**Computed band gaps of crystals that contain aluminium**

For 11 crystals that contain aluminium, the band gaps were calculated with r2SCAN+rVV10 using VASP, and the results are collected in the table. The crystal structures had been relaxed beforehand with r2SCAN. The mean atomic mass was derived from the formula of each crystal rather than calculated. The results did not tell us which of these crystals can actually be made, and some of them have so far existed only on paper.

| crystal | structure | mean atomic mass (u) | band gap (eV) |
|---|---|---|---|
| La2YAl3O9 | Cmmm | 39.4 | 3.8 |
| AlGa7N8 | P3m1 | 39.2 | 2.6 |
| GaAlAs2 | R3m | 61.6 | 1.3 |
| Al2SbAs | R3m | 62.7 | 0.9 |
| AlGa4Sb5 | I-4m2 | 91.5 | 0.6 |
| YSc2Al2N5 | R3m | 30.3 | 0.5 |
| Al2CoCu | Cmme | 44.1 | 0.0 |
| Al2CdSnO6 | P-6m2 | 38.1 | 0.0 |
| TiAlRu2 | P4/mmm | 69.2 | 0.0 |
| Al7Si7Ge2 | P3m1 | 33.2 | 0.0 |
| Ti4AlSiN2 | P-6m2 | 34.3 | 0.0 |

Comparing the band gap with the mean atomic mass gave no clear pattern for the crystals in the table.